### Crystals that contain magnesium: band gaps

We calculate the band gaps of 12 crystals that contain magnesium. We use vdW-DF-cx and run the calculations in Quantum ESPRESSO 7.5. The table below shows the results. The crystal structures come from an earlier relaxation with PBEsol. The formula fixes the mean atomic mass. The calculations do not produce it.

```
crystal,structure,mean atomic mass (u),band gap (eV)
MgTiO3,R-3c,24.0,2.446
Mg2ZnO3,I4/mmm,27.0,2.521
MgZnO2,R-3m,30.4,2.651
CaMgS2,R-3m,32.1,2.654
Mg3Zn3W2N8,Pm,46.8,2.995
MgTiSb2S6,R3,50.8,0.733
SrMg2As2,P-3m1,57.2,1.361
MgCd2S3,P3m1,57.6,1.505
Mg2TeSe,Pmn2_1,63.8,2.026
MgTiBi2S6,R3,68.2,0.833
MgPbS2,Pmmn,73.9,1.124
MgPbSeS,R3m,85.6,0.750
```

Mg3Zn3W2N8 has the largest band gap in the table, at 2.995 eV. MgTiSb2S6 has the smallest, at 0.733 eV. Crystals with a higher mean atomic mass mostly have a smaller band gap.

MgTiO3 has a mean atomic mass of 24.0 u and a band gap of 2.446 eV. Mg3Zn3W2N8 has a higher mean atomic mass, 46.8 u. Its band gap, 2.995 eV, is nonetheless larger. This pair goes against the trend. Another exception comes from Mg2TeSe and MgTiSb2S6. The mean atomic mass of Mg2TeSe is 63.8 u, and that of MgTiSb2S6 is 50.8 u. So Mg2TeSe has the higher mean atomic mass. Still, its band gap of 2.026 eV is larger than the 0.733 eV of MgTiSb2S6. The mean band gap is 2.722 eV for the 3 crystals that contain zinc and 1.492 eV for all others.